# Reading a table of crystals that contain lanthanum: mean nearest-neighbour distance, formation energy and density

The mean nearest-neighbour distance, formation energy and density of 12 crystals that contain lanthanum appear in the table that follows. They come from calculations with PBEsol, carried out in the unnamed plane-wave code. The mean atomic mass is not a result of the calculations. It follows directly from the chemical formula.

```
crystal,mean nearest-neighbour distance (Å),formation energy (eV/atom),density (g/cm³),mean atomic mass (u)
La6MgSi (P4/mmm),3.373,-0.171,6.3,111
LaGa3 (Cu3Au type),3.108,-0.490,6.8,87
La4Se3S (Pm-3m),2.985,-2.073,6.4,103
La2CdNiSb4 (P-4m2),2.960,-0.713,7.8,117
LaYPt4Pb4 (P4mm),2.796,-0.443,12.8,184
LaPd2Pt3 (Cmmm),2.742,-0.650,14.3,156
RbLaSeO (Pmm2),2.583,-1.970,4.3,80
LaH3 (Fm-3m),2.382,-0.646,5.7,35
LaNiPO (P4/nmm),2.289,-2.013,6.3,61
La2TiPbO6 (R-3),2.099,-2.851,7.1,63
La3Sb5O12 (I-43m),2.050,-2.230,5.9,61
LaTiAl2O6 (P4/nbm),1.945,-2.953,5.6,34
```

- No crystal in the table exceeds the formation energy of La6MgSi, which is -0.171 eV/atom, and none falls below that of LaTiAl2O6, which is -2.953 eV/atom.
- The mean nearest-neighbour distance and the formation energy broadly rise together: the crystals with a larger mean nearest-neighbour distance are, for the most part, those with a higher formation energy.
- This does not hold for every pair. Although the mean nearest-neighbour distance of La4Se3S (2.985 Å) is larger than that of LaH3 (2.382 Å), the formation energy of La4Se3S is lower: -2.073 eV/atom against -0.646 eV/atom.
- Averaged over the 5 crystals that contain oxygen, the formation energy comes to -2.403 eV/atom, compared with -0.741 eV/atom for the rest.